Using Quantum ESPRESSO 7.5 with PW91, we calculated the mean nearest-neighbour distance and Fermi velocity of 7 crystals of space group P-6m2, and the results are collected in the table. Values of mean atomic mass follow from the formula alone.

```
crystal  mean atomic mass (u)  mean nearest-neighbour distance (Å)  mean Fermi velocity (×10⁵ m/s)
AlTl3                   160.0                                3.217                             8.5
TaInS2                   90.0                                2.589                             4.8
ZrWC2                    74.8                                2.227                             4.9
TaNbC2                   74.5                                2.273                             3.3
ZrTaC2                   74.0                                2.270                             4.2
ZrHfC2                   73.4                                2.334                             6.2
ZrMoC2                   52.8                                2.225                             4.2
```

As a rule, though not always, the entries with a larger mean nearest-neighbour distance also show a higher mean atomic mass. Consider ZrHfC2 and ZrWC2. Although the mean nearest-neighbour distance of ZrHfC2 is larger (2.334 Å against 2.227 Å), its mean atomic mass is lower: 73.4 u against 74.8 u. At 3.217 Å, the mean nearest-neighbour distance of AlTl3 is the largest listed. ZrMoC2 sits at the other end with 2.225 Å.